The following table covers 17 crystals that contain selenium. It shows their calculated band gaps, obtained with HSE03 in VASP. The crystal structures were relaxed beforehand with LDA, a different method from the one used for these values. Keep in mind that the mean atomic mass is fixed by the formula. It is not an outcome of the calculations.

| crystal | structure | band gap (eV) | mean atomic mass (u) |
|---|---|---|---|
| Pb2TeSe | R-3m | 0.665 | 155 |
| GeSeS | I2_12_12_1 | 2.147 | 61 |
| Sn2TeSe | P4/mmm | 0.000 | 111 |
| ZrHf2TiSe8 | P-42m | 0.807 | 94 |
| MgZn4CdSe6 | P3m1 | 2.177 | 73 |
| Cd6Hg2Te6SeS | R3m | 0.927 | 122 |
| GeSeS | Cc | 2.314 | 61 |
| Mg4ZnCdSe6 | P3m1 | 2.496 | 62 |
| Mg3Zn2CdSe6 | P3m1 | 2.296 | 66 |
| Cd3HgTe3Se | R3m | 0.931 | 125 |
| Zn5CdSe6 | P3m1 | 1.989 | 76 |
| GeSeS | Pc | 2.125 | 61 |
| Mg5CdSe6 | P3m1 | 2.747 | 59 |
| MnSe2 | Pa-3 | 0.000 | 71 |
| PbSe | rock salt | 0.434 | 143 |
| GeSe | rock salt | 0.179 | 76 |
| GeSeS | P1 | 2.166 | 61 |

It helps to look at a subset. Among the crystals, 4 contain magnesium. Their mean band gap is 2.429 eV, against 1.130 eV for the remaining ones. For most crystals here, the band gap and the mean atomic mass change in opposite directions. A larger band gap usually comes with a lower mean atomic mass. Not every pair fits. Compare Cd3HgTe3Se (band gap 0.931 eV, mean atomic mass 125 u) with MnSe2 (band gap 0.000 eV, mean atomic mass 71 u). The band gap is larger for Cd3HgTe3Se, and yet the mean atomic mass is higher. Another exception is Pb2TeSe compared with Sn2TeSe. Pb2TeSe has the larger band gap, 0.665 eV against 0.000 eV. Yet its mean atomic mass is higher, 155 u compared with 111 u.